**Table of mean nearest-neighbour distance, shear modulus and bulk modulus for crystals that contain oxygen**

This table holds the mean nearest-neighbour distance, shear modulus and bulk modulus of 12 crystals that contain oxygen. The numbers come from MACE-MPA-0 calculations run in MACE 0.3.16.

```
crystal     structure  mean nearest-neighbour distance (Å)  shear modulus (GPa)  bulk modulus (GPa)
HfNb2O6         P-3m1                                2.175                   79               279.7
Zr2Sn3O10        Cmmm                                2.102                   84               179.8
CaHf2PbO6      P4/mmm                                2.234                   83               169.8
MgGa4CdO8         R3m                                1.975                   56               155.5
Hf2TiRuO8        C222                                2.007                   50               153.8
LiTa2AgO6         R-3                                2.051                   82               146.1
LuY3O6             R3                                2.226                   64               140.1
MgZn2Cu2O5        R3m                                1.979                   30               122.1
Mg3Zn2HgO6       P3m1                                2.016                   31               109.0
ZrTiSn2O6         R3m                                2.015                   20                97.3
Ba2MnCoO6      P4/mmm                                2.123                   58                81.9
Y4Sb2O         I4/mmm                                2.692                   31                77.0
```

HfNb2O6 has the highest bulk modulus in the table, with 279.7 GPa. Y4Sb2O has the lowest bulk modulus, with 77.0 GPa. Crystals with a higher bulk modulus tend to have a higher shear modulus as well. Not all crystals follow it. MgZn2Cu2O5 has a higher bulk modulus than Ba2MnCoO6, 122.1 GPa versus 81.9 GPa. Its shear modulus, however, is lower: 30 GPa versus 58 GPa. HfNb2O6 and CaHf2PbO6 are also an exception. HfNb2O6 has the higher bulk modulus (279.7 GPa against 169.8 GPa). But its shear modulus is lower: 79 GPa against 83 GPa.